# Calculated mean nearest-neighbour distance, formation energy and density of crystals of space group P3m1

The table collects the calculated mean nearest-neighbour distance, formation energy and density of 13 crystals of space group P3m1, obtained with PBE+D3(BJ) as implemented in CP2K 2026.2. The mean atomic mass is not a result of the calculations but follows directly from the chemical formula.

```
crystal,mean atomic mass (u),mean nearest-neighbour distance (Å),formation energy (eV/atom),density (g/cm³)
Si3GeSnC3,39,1.9556,0.337,4.6
Al2InAsP4,46,2.3839,-0.181,3.5
Cu2TeSe,83,2.4349,-0.023,6.3
Al3CuAg,50,2.4954,-0.010,5.3
ZnHgTeS,106,2.5291,-0.264,6.6
Cd2SeS,84,2.5807,-0.613,5.1
AlIn2SbAs2,88,2.5915,-0.140,5.1
SiGe4Pb3,118,2.5960,0.307,6.6
MgHg5Te3Se3,137,2.7211,-0.300,7.1
GeSn3,107,2.7235,0.066,5.5
Hg2TeSe,152,2.7283,-0.103,7.7
ZnCdHgTe3,127,2.7458,-0.257,6.4
Bi5SbSe6,137,2.9372,-0.303,7.8
```

A broad positive relation between mean nearest-neighbour distance and mean atomic mass is seen: the crystals with a larger mean nearest-neighbour distance mostly show a higher mean atomic mass. One deviation is seen for ZnCdHgTe3 compared with MgHg5Te3Se3: the mean nearest-neighbour distance is larger for ZnCdHgTe3 (2.7458 Å) than for MgHg5Te3Se3 (2.7211 Å), whereas the mean atomic mass of ZnCdHgTe3 (127 u) is lower than that of MgHg5Te3Se3 (137 u). A similar mean nearest-neighbour distance does not imply a similar mean atomic mass, as shown by Al3CuAg (2.4954 Å, 50 u) and ZnHgTeS (2.5291 Å, 106 u).